This table contains calculated lattice parameter c and Poisson's ratio for 8 crystals with the wurtzite structure. Method: PBE. Program: SIESTA.

```
crystal,c (Å),Poisson's ratio
CuH,4.55,0.3614
ZnSe,6.60,0.3179
MnSe,6.80,0.4058
CdS,6.84,0.3714
MgSe,6.90,0.3321
HgSe,7.06,0.3893
CdSe,7.16,0.3821
AlSb,7.24,0.2575
```

A relation between Poisson's ratio and lattice parameter c cannot be made out from these values. The largest lattice parameter c in the table belongs to AlSb (7.24 Å), the smallest lattice parameter c to CuH (4.55 Å). The series ZnSe 6.60 Å, CdSe 7.16 Å, HgSe 7.06 Å shows no steady trend of lattice parameter c with the varied element.